**Band gap and formation energy for a set of crystals of space group Imm2 that contain phosphorus**

Quantum ESPRESSO 7.5 was used to compute the band gap and formation energy of 9 crystals of space group Imm2 that contain phosphorus with PBE. The table collects the results. The mean atomic mass is not a calculated result. It follows directly from each formula.

| crystal | mean atomic mass (u) | band gap (eV) | formation energy (eV/atom) |
|---|---|---|---|
| Ga5Sb2As2P | 77.3 | 0.00 | −0.2591 |
| In7Sb4P3 | 98.8 | 0.00 | −0.1235 |
| GaIn6As6P | 88.5 | 0.00 | −0.2438 |
| Al3SbPN | 41.3 | 0.00 | −0.3530 |
| Ga3SbP2 | 65.5 | 0.40 | −0.2962 |
| Al5SbAs3P | 51.2 | 1.10 | −0.4256 |
| Al4GaIn2P7 | 44.6 | 1.38 | −0.4785 |
| Al5As4P | 46.6 | 1.45 | −0.5149 |
| AlGa4P5 | 46.1 | 1.63 | −0.4700 |

Group the crystals by whether they contain aluminium. The 5 that do have a mean band gap of 1.11 eV. The others have 0.10 eV. The band gap and the formation energy tend to move in opposite directions. Where the band gap is larger, the formation energy is usually lower. Not every crystal fits. Ga3SbP2 has a larger band gap than Al3SbPN, 0.40 eV against 0.00 eV. Yet its formation energy is higher, −0.2962 eV/atom against −0.3530 eV/atom.